Computed maximum shift of a host atom and outward shift of the neighbours, point defects in crystals that contain tantalum

The following table holds calculated maximum shift of a host atom and outward shift of the neighbours for 8 point defects in crystals that contain tantalum. We run all calculations with CHGNet 0.3.0 in the chgnet package.

```
crystal    crystal structure                                      defect  max. shift of a host atom (Å)  mean outward shift of neighbours (Å)
Lu2TaNbO8                 P2  Lu vacancy (site 2 of 2), cell of 23 atoms                           0.30                                 0.180
TaMoSe2S2                  –  Mo-on-Se antisite, sheet, cell of 36 atoms                           0.94                                 0.367
La2TaNbO8                 P2  La vacancy (site 2 of 2), cell of 23 atoms                           0.23                                 0.141
TaNbCo4                F-43m         Co-on-Ta antisite, cell of 24 atoms                           0.21                                −0.048
Li2TaNbO6                 R3         Li-on-Nb antisite, cell of 40 atoms                           0.41                                 0.207
ScTaSi2O8              I-4m2         Sc-on-Ta antisite, cell of 48 atoms                           0.11                                 0.091
Ta2Nb3N5               P-6m2                Ta vacancy, cell of 39 atoms                           0.11                                 0.049
Ta2VO6              P4_2/mnm          V-on-Ta antisite, cell of 36 atoms                           0.15                                 0.064
```

Crystals with a larger outward shift of the neighbours mostly have a larger maximum shift of a host atom as well. The tendency does not hold for the Sc-on-Ta antisite in ScTaSi2O8 and the Co-on-Ta antisite in TaNbCo4. With 0.091 Å against −0.048 Å, the Sc-on-Ta antisite in ScTaSi2O8 has the larger outward shift of the neighbours, yet its maximum shift of a host atom (0.11 Å) is smaller than that of the Co-on-Ta antisite in TaNbCo4 (0.21 Å).